The following lattice parameter c, minimum direct gap and density values were obtained from SIESTA calculations with PBE+D3(BJ). The set comprised 9 crystals of space group R-3c. The mean atomic mass was not a result of the calculations. It followed from the chemical formula.

<table>
<tr><th>crystal</th><th>c (Å)</th><th>minimum direct gap (eV)</th><th>mean atomic mass (u)</th><th>density (g/cm³)</th></tr>
<tr><td>AlInO3</td><td>12.891</td><td>1.953</td><td>38.0</td><td>6.215</td></tr>
<tr><td>Ga2O3</td><td>13.537</td><td>2.542</td><td>37.5</td><td>6.195</td></tr>
<tr><td>CaGeO3</td><td>16.245</td><td>2.753</td><td>32.1</td><td>3.666</td></tr>
<tr><td>AlGaO3</td><td>13.026</td><td>2.817</td><td>28.9</td><td>5.135</td></tr>
<tr><td>NaNO3</td><td>16.454</td><td>3.099</td><td>17.0</td><td>2.256</td></tr>
<tr><td>CaSiO3</td><td>16.305</td><td>3.756</td><td>23.2</td><td>2.813</td></tr>
<tr><td>LaAlO3</td><td>13.130</td><td>3.902</td><td>42.8</td><td>6.481</td></tr>
<tr><td>CaCO3</td><td>16.996</td><td>4.970</td><td>20.0</td><td>2.691</td></tr>
<tr><td>Al2O3</td><td>13.019</td><td>5.942</td><td>20.4</td><td>3.913</td></tr>
</table>

A higher mean atomic mass mostly went together with a higher density. CaGeO3 and AlGaO3 went against this trend. CaGeO3 had the higher mean atomic mass of the two (32.1 u against 28.9 u), yet its density was lower: 3.666 g/cm³ against 5.135 g/cm³. The lower density of CaGeO3 compared with AlGaO3 came from its volume per atom of 14.6 Å³, against 9.4 Å³. Density equals mean atomic mass divided by volume per atom, so the larger volume outweighed the heavier atoms of CaGeO3. The 3 crystals that contain calcium had a mean density of 3.057 g/cm³, the others one of 5.032 g/cm³. The density increased at every step down the group: CaCO3 2.691 g/cm³, CaSiO3 2.813 g/cm³, CaGeO3 3.666 g/cm³. Of all entries, LaAlO3 had the highest density (6.481 g/cm³) and NaNO3 the lowest (2.256 g/cm³).